For 12 films with (010) faces, I calculated surface energy, work function and density of states near the Fermi level with PBE in CP2K, and the table collects them.

```
crystal         crystal structure    film  surface energy (J/m²)  work function (eV)  DOS within 0.2 eV of the Fermi level (states/eV per atom)
Ni2SiGe(010)               Pmn2_1  10.8 Å                    1.6               4.645                                                       0.46
SrPb(010)                    Cmcm  18.6 Å                    0.3               2.279                                                       0.43
Ta3Nb(010)                   Cmmm   4.7 Å                    2.3               4.695                                                       1.33
ZrTiC2(010)                  Pmmn   9.1 Å                    1.5               4.163                                                       0.18
V2C(010)                     Pbcn  11.5 Å                    3.4               3.550                                                       0.82
Al2Ni3Sb2(010)                 Cm   3.9 Å                    1.1               4.368                                                       0.69
WMo(010)                     Cmmm   6.7 Å                    3.1               4.801                                                       0.91
TaWMo(010)                   Fmm2   9.2 Å                    2.8               4.705                                                       0.73
TaW(010)                     Cmmm  13.7 Å                    2.8               4.903                                                       0.86
NbTe2(010)                   C2/m   3.6 Å                    0.4               4.898                                                       0.91
MoSiGe(010)                  Cmmm   8.1 Å                    1.6               4.520                                                       0.44
CoPdSi2(010)               P2_1/m   4.9 Å                    1.7               4.619                                                       0.56
```

Of all entries, Ta3Nb(010) shows the highest density of states near the Fermi level, 1.33 states/eV per atom, and ZrTiC2(010) the lowest, 0.18 states/eV per atom. In general, a higher density of states near the Fermi level comes with a larger work function in this table. V2C(010) goes against this: its density of states near the Fermi level is higher than that of Ni2SiGe(010) (0.82 states/eV per atom against 0.46 states/eV per atom), yet its work function is smaller, 3.550 eV against 4.645 eV.